# Band gap and maximum zone-centre phonon frequency without LO shift for a set of crystals that contain oxygen

The table lists the band gap and maximum zone-centre phonon frequency without LO shift of 14 crystals that contain oxygen, calculated with r2SCAN in VASP 6.6.1.

| crystal | structure | band gap (eV) | max. phonon at Γ, no LO shift (cm⁻¹) |
|---|---|---|---|
| BaPbSO6 | F-43m | 0.0 | 766 |
| SrMoO3 | cubic perovskite | 0.0 | 628 |
| Cd3HgO4 | Pm-3m | 0.0 | 382 |
| ReMoO6 | P4mm | 0.0 | 944 |
| SrCuO2 | P4/mmm | 0.0 | 517 |
| VO2 | rutile | 0.0 | 643 |
| AgAuO | P4/mmm | 0.0 | 451 |
| RuO2 | rutile | 0.0 | 711 |
| Cd2Ag3BiO6 | C2/m | 0.0 | 573 |
| GeO2 | Pa-3 | 1.8 | 715 |
| TiPbBi2O6 | R3 | 2.3 | 616 |
| Mg2SnO4 | spinel | 2.7 | 729 |
| BaSr2O3 | P-3m1 | 3.2 | 432 |
| SrZrO3 | cubic perovskite | 3.9 | 566 |

The maximum zone-centre phonon frequency without LO shift ranges from 382 cm⁻¹ for Cd3HgO4 to 944 cm⁻¹ for ReMoO6. No clear link between band gap and maximum zone-centre phonon frequency without LO shift appears in these values.